**Crystals that contain gallium compared by longitudinal speed of sound and shear modulus**

This entry collects calculated values of the longitudinal speed of sound and shear modulus for 12 crystals that contain gallium. All calculations were carried out in UPET at the PET-OMat-S level.

| crystal | structure | longitudinal speed of sound (km/s) | shear modulus (GPa) |
|---|---|---|---|
| AlGa3Sb2As2 | Fmm2 | 4.45 | 33 |
| Al2GaSbP2 | Cm | 5.74 | 39 |
| Ga3In4N7 | R3m | 5.90 | 68 |
| GaIr2Ge | P2_1/c | 4.25 | 62 |
| AlGa3SbAsP2 | Pm | 5.10 | 38 |
| Al5GaSb2As4 | Cm | 5.13 | 35 |
| Ga2NiTe4 | P-42m | 2.85 | 12 |
| Ga4Ni3 | C2/m | 4.37 | 32 |
| Ca2GaAgSe4 | I-42m | 3.49 | 7 |
| Sc5GaN6 | P-62m | 8.08 | 73 |
| Ta6ZnBeGa2 | Amm2 | 4.70 | 92 |
| AlGaIn2BSb5 | C2 | 3.91 | 25 |

For most pairs of crystals in the table, the one with the higher longitudinal speed of sound also has the higher shear modulus. One departure from this pattern concerns Al2GaSbP2 and Ta6ZnBeGa2. The longitudinal speed of sound of Al2GaSbP2 is higher (5.74 km/s against 4.70 km/s), while its shear modulus is lower (39 GPa against 92 GPa). Al5GaSb2As4 is a further exception when compared with GaIr2Ge. Its longitudinal speed of sound is higher (5.13 km/s, compared with 4.25 km/s for GaIr2Ge), whereas its shear modulus is lower (35 GPa, compared with 62 GPa). At the upper end of the shear modulus values stands Ta6ZnBeGa2, with 92 GPa. At the lower end stands Ca2GaAgSe4, with 7 GPa.

Whether each of these crystals can actually be synthesized is not shown by such calculations. Some are known only as hypothetical structures.